Crystals that contain nitrogen: basal-plane thermal expansion coefficient at 300 K, heat capacity at 300 K and mean nearest-neighbour distance

For 10 crystals that contain nitrogen, the basal-plane thermal expansion coefficient at 300 K, heat capacity at 300 K and mean nearest-neighbour distance were calculated with PBEsol, using VASP. The results are given in the following table. The column for the mean atomic mass was determined by the formula of each compound, not by the calculations.

```
crystal,mean atomic mass (u),basal-plane thermal expansion coefficient at 300 K (×10⁻⁶/K),isobaric heat capacity at 300 K (J/(K·mol of atoms)),mean nearest-neighbour distance (Å)
CaMg2N2 (P-3m1),23.3,8.43,19.99,2.2091
Al3P2N (P3m1),26.2,9.68,19.86,2.1309
GaAlN2 (R-3m),31.2,8.82,18.43,2.0546
ScGaN2 (R-3m),35.7,9.36,19.78,2.1635
InAlN2 (P3m1),42.5,4.33,17.86,1.9531
ScInN2 (R-3m),46.9,8.98,20.46,2.2637
NbN (NiAs type),53.5,6.18,18.59,2.1929
Sr2NCl (R-3m),56.2,14.65,23.66,2.7214
TiTaCN (P4/mmm),63.7,5.95,18.81,2.1677
ZrTaCN (P4/mmm),74.5,5.48,19.41,2.2348
```

The largest basal-plane thermal expansion coefficient at 300 K in the table was found for Sr2NCl (14.65 ×10⁻⁶/K), the smallest for InAlN2 (4.33 ×10⁻⁶/K). The heat capacity at 300 K and the basal-plane thermal expansion coefficient at 300 K tended to rise together: where the heat capacity at 300 K was higher, the basal-plane thermal expansion coefficient at 300 K was usually larger as well. An exception to this tendency was ZrTaCN: its heat capacity at 300 K was higher than that of GaAlN2 (19.41 J/(K·mol of atoms) against 18.43 J/(K·mol of atoms)), yet its basal-plane thermal expansion coefficient at 300 K was smaller (5.48 ×10⁻⁶/K against 8.82 ×10⁻⁶/K).